# Results for crystals that contain tungsten: density and volume per atom

Values of density and volume per atom for 8 crystals that contain tungsten are given below. They were calculated with VASP 6.6.1 at the r2SCAN level. The mean atomic mass is not a calculated result. It follows from the formula.

\begin{tabular}{lrrr}
\hline
crystal & density (g/cm³) & volume per atom (Å³) & mean atomic mass (u) \\
\hline
WGeO5 (Pm) & 7.0 & 11.3 & 48 \\
WMoSi4 (P4/nmm) & 8.1 & 13.4 & 65 \\
VWSi2Ge2 (P4/mmm) & 8.7 & 13.9 & 73 \\
TiAl2RuW (I4mm) & 8.7 & 14.8 & 77 \\
ZrWSi2 (Pmc2\_1) & 8.8 & 15.7 & 83 \\
TaNbWMo3 (Cmm2) & 12.6 & 16.4 & 124 \\
WS2 (Fd-3m) & 7.8 & 17.6 & 83 \\
HfW (Cmmm) & 16.5 & 18.2 & 181 \\
\hline
\end{tabular}

Where the volume per atom is larger, the mean atomic mass is mostly higher too. An exception: WS2 has a larger volume per atom than TaNbWMo3 (17.6 Å³ against 16.4 Å³), yet its mean atomic mass of 83 u is lower than the 124 u of TaNbWMo3. HfW and WGeO5 mark the two ends of the volume per atom range. The value is 18.2 Å³ for HfW and 11.3 Å³ for WGeO5.